# Calculated minimum direct gaps for crystals that contain selenium

For 9 crystals that contain selenium, the minimum direct gaps were calculated with r2SCAN+D3(BJ) using VASP, and the results are given below. Structural relaxation had been done earlier with PBEsol, and those structures were used as input. The mean atomic mass was not a result of the calculations. It followed directly from the formula.

| crystal | structure | minimum direct gap (eV) | mean atomic mass (u) |
|---|---|---|---|
| CdSe | wurtzite | 1.145 | 95.7 |
| Cd4Se3S | Pm | 1.204 | 89.8 |
| In2SeS2 | Cc | 0.805 | 74.5 |
| NaInSe2 | R-3m | 1.777 | 73.9 |
| MgCd2SeS2 | I-4m2 | 1.932 | 65.4 |
| Zn5SeS4 | Cm | 2.501 | 53.4 |
| Zn5SeS4 | I-4m2 | 2.506 | 53.4 |
| MgSe | wurtzite | 3.349 | 51.6 |
| Cd3Se3O10 | P2_1 | 3.763 | 45.9 |

Cd3Se3O10 had the largest minimum direct gap in the table (3.763 eV), and In2SeS2 had the smallest minimum direct gap (0.805 eV). As a tendency, the mean atomic mass was lower for crystals with a larger minimum direct gap. CdSe was an exception when compared with In2SeS2. Its minimum direct gap was larger, 1.145 eV against 0.805 eV, and yet its mean atomic mass was higher, 95.7 u against 74.5 u.